**Computed mean nearest-neighbour distance and bulk modulus, crystals that contain arsenic**

Included here are 16 crystals that contain arsenic, each with its mean nearest-neighbour distance and bulk modulus. The calculations were carried out in MACE at the MACE-MPA-0 level.

```
crystal,structure,mean nearest-neighbour distance (Å),bulk modulus (GPa)
Al6GaInB4As12,P1,2.27,72.42
Ta2Nb3As5,C2/m,2.59,135.73
Al4SbAs3,P-43m,2.51,70.35
Lu2TaAsO8,Cm,1.94,155.60
Sc2Al2As3N,I4/mmm,2.34,89.28
Ga5As3P2,Cm,2.42,72.63
YAlGa2As4,Pm,2.50,56.85
LiGaAsI,R3m,2.56,31.00
Al2GaIn4As7,R3m,2.56,56.37
LaYBe3As4,P-6m2,2.37,59.55
MnCoAs,P-62m,2.40,139.68
Rb2Ca2SbAs,P4mm,3.23,22.26
Al2Ga2SbAs2P,Cm,2.45,67.17
MgHgSn2As4,I-4,2.66,46.51
AlIn3Sb3As,R3m,2.66,45.62
RbCd3HgAs3,Pmm2,2.89,21.70
```

There is a broad tendency for a higher bulk modulus to go with a smaller mean nearest-neighbour distance. The trend does not hold for Ta2Nb3As5 and LaYBe3As4. Although Ta2Nb3As5 has the higher bulk modulus of the two (135.73 GPa versus 59.55 GPa), its mean nearest-neighbour distance of 2.59 Å is larger than that of LaYBe3As4 (2.37 Å). Rb2Ca2SbAs has the largest mean nearest-neighbour distance of all entries, at 3.23 Å. At the other end is Lu2TaAsO8, with 1.94 Å.